## Shear modulus, minimum direct gap and effective electron mass calculated for crystals of space group F-43m

For 9 crystals of space group F-43m, the shear modulus, minimum direct gap and effective electron mass were calculated with PBEsol using VASP, and the results are collected in the table.

| crystal | shear modulus (GPa) | minimum direct gap (eV) | electron mass (mₑ) |
|---|---|---|---|
| CsKSiF6 | 6.5 | 7.1 | 0.54 |
| CsRbNaYCl6 | 11.0 | 5.1 | 1.38 |
| BeWO4 | 28.2 | 4.9 | 2.92 |
| SiGeO4 | 41.0 | 4.3 | 0.48 |
| ZrSi4GeN8 | 135.5 | 3.1 | 0.30 |
| CsRbSnCl6 | 6.6 | 2.5 | 0.51 |
| SiPb6O8 | 21.5 | 2.3 | 0.43 |
| Si7GeC8 | 181.6 | 1.3 | 0.31 |
| Hf5SiN8 | 108.7 | 1.1 | 0.27 |

Across the table, the effective electron mass was generally smaller for crystals whose shear modulus was higher. The tendency did not hold for BeWO4 and CsRbSnCl6. Although the shear modulus of BeWO4 was higher (28.2 GPa, compared with 6.6 GPa), its effective electron mass came out larger (2.92 mₑ, compared with 0.51 mₑ).

The 3 crystals that contain germanium had a mean shear modulus of 119.4 GPa, against 30.4 GPa for the remaining crystals. In this set, the shear modulus was highest for Si7GeC8, with 181.6 GPa, and lowest for CsKSiF6, with 6.5 GPa.